**Computed density of states near the Fermi level and maximum atomic spin moment for point defects in crystals that contain titanium**

The table lists density of states near the Fermi level and maximum atomic spin moment for 7 point defects in crystals that contain titanium, all calculated with PBEsol in FLEUR. All structures come from an earlier relaxation with PBE, a different method.

\begin{tabular}{lrrrr}
\hline
crystal & crystal structure & defect & DOS within 0.4 eV of the Fermi level (states/eV per atom) & max. spin moment of an atom (μB) \\
\hline
Ti4Co7Ge6 & Im-3m & 14.3\% Au & 0.781 & 0.572 \\
TiMnP2 & P-3m1 & 25\% Se & 0.710 & 2.798 \\
TiAlCoPt & Pmmm & 25\% Sc & 0.696 & 0.808 \\
Ti4Al7Co & Pmmm & 14.3\% Zn & 0.683 & 0.919 \\
Ti5CN4 & I4/m & 20\% Mn & 0.491 & 2.807 \\
TiBr3 & – & 16.7\% Se, sheet & 0.395 & 0.422 \\
Hf2TiC3 & P-3m1 & Mn-doped, cell of 24 atoms & 0.174 & 2.427 \\
\hline
\end{tabular}

Here, knowing the maximum atomic spin moment of a crystal says little about its density of states near the Fermi level. At the top of the range, Ti5CN4 with 20% Mn reaches a maximum atomic spin moment of 2.807 μB. At the bottom stands TiBr3 with 16.7% Se with 0.422 μB.